Mean nearest-neighbour distance, formation energy and density across crystals of space group P3m1

Using VASP with PBEsol, we calculated the mean nearest-neighbour distance, formation energy and density of 11 crystals of space group P3m1. The table summarises these values.

```
crystal,mean nearest-neighbour distance (Å),formation energy (eV/atom),density (g/cm³)
ZrHf2B2C,2.3404,-0.6192,9.97
HfNb5CN5,2.1903,-1.2590,9.35
Ti3Ta2NbC6,2.1803,-0.8194,8.86
TiTaMoP3,2.4651,-0.9704,7.81
Ge2SnPb2C,2.5240,0.7366,7.76
In3TlSb4,2.8316,0.0012,6.12
Li3Ag3BrF5,2.2613,-1.7461,5.87
Be2BiI,2.4665,0.2293,5.76
Mg2Zn3CdSe6,2.4881,-0.8103,4.67
Al6CoNiRu,2.4341,-0.3302,4.58
SrGeP2,2.4324,-0.1051,3.32
```

The largest mean nearest-neighbour distance in the table belongs to In3TlSb4 (2.8316 Å). The smallest mean nearest-neighbour distance belongs to Ti3Ta2NbC6 (2.1803 Å). Crystals with a higher formation energy mostly have a larger mean nearest-neighbour distance as well, although this is a tendency rather than a strict rule. An exception appears with ZrHf2B2C and TiTaMoP3. The mean nearest-neighbour distance of ZrHf2B2C is smaller (2.3404 Å, against 2.4651 Å for TiTaMoP3), even though ZrHf2B2C has the higher formation energy (-0.6192 eV/atom, against -0.9704 eV/atom).